For 9 crystals of space group I-4m2, we calculated the volume per atom and density with PBEsol, using the unnamed code, and the results are collected in the table below. No calculation is needed for the mean atomic mass, which follows from the formula of each crystal.

| crystal | volume per atom (Å³) | density (g/cm³) | mean atomic mass (u) |
|---|---|---|---|
| GeBi2Te2S2 | 29.014 | 6.622 | 115.7 |
| CsTlOs4O12 | 14.283 | 8.333 | 71.7 |
| Al2In3N5 | 13.282 | 5.857 | 46.8 |
| La3Ge2N3O4 | 12.521 | 7.383 | 55.7 |
| TaGaO4 | 12.182 | 7.149 | 52.4 |
| TiNbO4 | 12.123 | 4.675 | 34.1 |
| TaGaCu4O8 | 11.498 | 6.528 | 45.2 |
| HfSi4C5 | 11.332 | 5.142 | 35.1 |
| TiSi4C5 | 10.841 | 3.374 | 22.0 |

Of all the entries, GeBi2Te2S2 reaches the largest volume per atom, 29.014 Å³, whereas TiSi4C5 shows the smallest, 10.841 Å³. There is a broad tendency for the volume per atom to be larger in crystals whose mean atomic mass is higher. An exception is La3Ge2N3O4: its mean atomic mass is higher than that of Al2In3N5 (55.7 u against 46.8 u), yet its volume per atom is smaller (12.521 Å³ against 13.282 Å³). It should be kept in mind that the calculations say nothing about whether each of these crystals can actually be made, and some are known only on paper.